The 6 crystals of space group P4mm that contain carbon in the table below were treated with PBEsol in VASP, and their calculated density, lattice parameter c, maximum zone-centre phonon frequency without LO shift and minimum direct gap are listed.

```
crystal    density (g/cm³)  c (Å)  max. phonon at Γ, no LO shift (cm⁻¹)  minimum direct gap (eV)
Na2Mg2CS               2.1   6.47                                 498.2                      0.9
Li2Mg2CS               1.9   5.92                                 516.0                      1.3
CsLu2AsC               6.0   7.47                                 369.9                      0.7
Mg2Ag2CS               4.9   6.26                                 571.0                      0.4
Na2Zn2SeC              4.2   7.12                                 488.3                      0.7
CsY2AsC                3.9   7.44                                 347.5                      0.3
```

The highest maximum zone-centre phonon frequency without LO shift in the table is that of Mg2Ag2CS (571.0 cm⁻¹), and the lowest is that of CsY2AsC (347.5 cm⁻¹). In general, the lattice parameter c tends to be smaller where the maximum zone-centre phonon frequency without LO shift is higher. CsLu2AsC and CsY2AsC depart from this pattern: with 369.9 cm⁻¹ against 347.5 cm⁻¹, CsLu2AsC has the higher maximum zone-centre phonon frequency without LO shift, yet its lattice parameter c of 7.47 Å is larger than the 7.44 Å found for CsY2AsC. Crystals that contain sulfur, of which there are 3, show a mean maximum zone-centre phonon frequency without LO shift of 528.4 cm⁻¹, against 401.9 cm⁻¹ for the rest of the table.